Below are the degrees of spin polarisation near the Fermi level of 10 crystals of space group P2/m, obtained from r2SCAN+rVV10 calculations in VASP. The crystal structures had been relaxed beforehand with PBE+D3(BJ). Unlike the other columns, the mean atomic mass comes from the formula, not from the calculations.

```
crystal    degree of spin polarisation (%)  mean atomic mass (u)
HfVS4                                   90                 59.61
VSnS4                                   74                 49.65
HfVSe4                                  64                 90.89
VSnSe4                                  57                 80.92
TiPtTe4                                 38                125.56
VBiSe4                                  38                 95.97
VPtTe2Se2                               38                109.86
VGaSe2S2                                34                 57.12
VSnTe4                                  25                113.34
VBiTe4                                  19                128.39
```

Among these crystals, the degree of spin polarisation near the Fermi level is highest for HfVS4 (90 %) and lowest for VBiTe4 (19 %). Ordered by degree of spin polarisation near the Fermi level, the crystals fall roughly into the reverse order of mean atomic mass. HfVSe4 is an exception: its degree of spin polarisation near the Fermi level is higher than that of VGaSe2S2 (64 % against 34 %), yet its mean atomic mass is higher (90.89 u against 57.12 u). Splitting the table into the 4 crystals that contain tellurium and the rest gives a mean degree of spin polarisation near the Fermi level of 30 % for the first group and 60 % for the second. The degree of spin polarisation near the Fermi level decreases steadily down the group in VSnS4 74 %, VSnSe4 57 %, VSnTe4 25 %.